This table gives calculated values of the elastic constant C33 and Young's modulus for 13 crystals that contain cadmium. The calculations used PET-OMat-S as implemented in UPET.

```json
[
  {"crystal": "CrCd2Pt2Ru", "structure": "R3m", "C33 (GPa)": 99.7, "Young's modulus (GPa)": 49.53},
  {"crystal": "CdCo3O4", "structure": "P-4m2", "C33 (GPa)": 120.8, "Young's modulus (GPa)": 72.56},
  {"crystal": "MnZn3Cd2O6", "structure": "P3m1", "C33 (GPa)": 177.6, "Young's modulus (GPa)": 85.29},
  {"crystal": "MnCdTe2", "structure": "P3m1", "C33 (GPa)": 60.5, "Young's modulus (GPa)": 32.48},
  {"crystal": "Mg3Cd4HgSe4S4", "structure": "P3m1", "C33 (GPa)": 78.2, "Young's modulus (GPa)": 43.62},
  {"crystal": "Cd7Te5Se2", "structure": "R3m", "C33 (GPa)": 63.9, "Young's modulus (GPa)": 36.82},
  {"crystal": "Cd5HgSeS5", "structure": "P31m", "C33 (GPa)": 83.3, "Young's modulus (GPa)": 44.50},
  {"crystal": "NaCdSb", "structure": "P4/nmm", "C33 (GPa)": 39.5, "Young's modulus (GPa)": 23.65},
  {"crystal": "MnCd2", "structure": "P4/mmm", "C33 (GPa)": 93.1, "Young's modulus (GPa)": 59.14},
  {"crystal": "Cd4HgSe5", "structure": "R3m", "C33 (GPa)": 72.3, "Young's modulus (GPa)": 40.27},
  {"crystal": "MgCd4Te5", "structure": "I-4m2", "C33 (GPa)": 44.2, "Young's modulus (GPa)": 34.17},
  {"crystal": "CdCoC2S6", "structure": "R-3", "C33 (GPa)": 64.5, "Young's modulus (GPa)": 60.47},
  {"crystal": "YCd4PO4", "structure": "P4/mmm", "C33 (GPa)": 125.9, "Young's modulus (GPa)": 86.58}
]
```

On the whole, the elastic constant C33 and the Young's modulus rise together: where the elastic constant C33 is higher, the Young's modulus is mostly higher too. One counterexample is Cd5HgSeS5, whose elastic constant C33 of 83.3 GPa is higher than that of CdCoC2S6 (64.5 GPa), although its Young's modulus, 44.50 GPa, is lower than the 60.47 GPa of CdCoC2S6. The elastic constant C33 ranges from 39.5 GPa for NaCdSb to 177.6 GPa for MnZn3Cd2O6.

Calculations of this kind do not show whether all of these crystals can be made, and some of them exist only on paper.